Listed below are the linear thermal expansion coefficient at 300 K, density and Grüneisen parameter of 11 crystals that contain gallium, as calculated with PET-OMAD-S in UPET.

```
crystal    structure  linear thermal expansion at 300 K (×10⁻⁶/K)  density (g/cm³)  Grüneisen parameter at 300 K
ScGaPd2      Heusler                                         16.3            8.731                          2.58
GaIn2AsP2      I-4m2                                          5.1            4.943                          0.63
GaIn2Sb3        P3m1                                          9.7            5.649                          1.02
GaHO2         Pmn2_1                                          9.1            5.432                          1.36
Ga2CdS4          I-4                                          7.3            4.062                          0.53
TiGaCu2      Heusler                                         16.4            7.756                          2.18
GaIn3As3P        R3m                                          6.0            5.311                          0.70
GaIn2N3        P-3m1                                         14.7            8.192                          2.62
Al2GaInN4      P-42m                                          3.3            5.158                          0.70
GaIn2As3       I-4m2                                          7.8            5.505                          0.88
GaF3            R-3c                                         22.5            4.442                          0.73
```

The density is highest for ScGaPd2 (8.731 g/cm³) and lowest for Ga2CdS4 (4.062 g/cm³). A broad positive relation between density and Grüneisen parameter is seen: the crystals with a higher density mostly show a larger Grüneisen parameter. The tendency does not hold for GaIn3As3P and GaF3. With a density of 5.311 g/cm³, GaIn3As3P exceeds GaF3 (4.442 g/cm³), but its Grüneisen parameter, 0.70, is smaller than that of GaF3, 0.73.

These calculations leave open whether every crystal listed can actually be prepared. Some of them exist only on paper.